Calculated Young's modulus, volume per atom and elastic constant C44 of crystals of space group P3m1 that contain arsenic

This section collects Young's modulus, volume per atom and elastic constant C44 for 10 crystals of space group P3m1 that contain arsenic. All values are my own MACE-MPA-0 results from MACE.

| crystal | Young's modulus (GPa) | volume per atom (Å³) | C44 (GPa) |
|---|---|---|---|
| ZnPbAsP | 36 | 26.3 | 6.45 |
| AlIn2As2P | 68 | 26.4 | 22.13 |
| GaIn2Sb2As | 54 | 31.9 | 18.04 |
| AlInBAs3 | 69 | 22.3 | 22.41 |
| Al3In3As2N4 | 102 | 17.2 | 39.43 |
| Al3AsPN | 90 | 17.7 | 33.79 |
| AlTlAsP | 62 | 25.5 | 18.62 |
| VMnAsP | 210 | 13.8 | 165.37 |
| CoCuSbAs | 92 | 16.5 | 25.02 |
| AlGa3SbAs3 | 72 | 25.3 | 23.43 |

GaIn2Sb2As has the largest volume per atom in the table, at 31.9 Å³, and VMnAsP the smallest, at 13.8 Å³. I see a general tendency for the volume per atom to decrease as the Young's modulus increases. The tendency does not hold for AlIn2As2P and ZnPbAsP. Although AlIn2As2P has the higher Young's modulus, 68 GPa compared with 36 GPa, its volume per atom of 26.4 Å³ is larger than the 26.3 Å³ of ZnPbAsP.